Calculations with MACE 0.3.16 at the MACE-MPA-0 level supply the mean nearest-neighbour distance and surface energy of the 13 films with (100) faces assembled in the table.

```
crystal         crystal structure    film  mean nearest-neighbour distance (Å)  surface energy (J/m²)
SiO2(100)                P4_32_12   7.6 Å                                 1.63                   0.52
CaLi2SiO4(100)              I-42m  10.0 Å                                 1.82                   1.00
TiO2(100)                  rutile   9.3 Å                                 1.86                   0.56
Mo3B2(100)                 P4/mbm   9.0 Å                                 2.11                   3.15
VCoCu(100)                   I4mm   6.0 Å                                 2.32                   2.20
NiAs2(100)                   Pnnm   9.3 Å                                 2.32                   1.18
NiPtSi2(100)               Pmn2_1   5.2 Å                                 2.33                   1.59
Co2SiGe(100)                 P2_1  13.4 Å                                 2.33                   1.42
HfSi(100)                    Pnma  10.2 Å                                 2.54                   2.28
NbSi2(100)                 I4/mmm   4.9 Å                                 2.58                   1.99
MgSc2Ga2(100)              P4/mbm  10.9 Å                                 2.75                   1.44
Al5Ag(100)                   C2/m  14.0 Å                                 2.83                   0.70
Mg2Hg(100)                   Pnma   6.1 Å                                 2.90                   0.59
```

Within this table, the mean nearest-neighbour distance and the surface energy show no clear relation to each other. At one end of the range of surface energies stands Mo3B2(100) with 3.15 J/m², at the other SiO2(100) with 0.52 J/m². Averaged over the 3 crystals that contain oxygen, the surface energy is 0.69 J/m², while the other crystals average 1.65 J/m².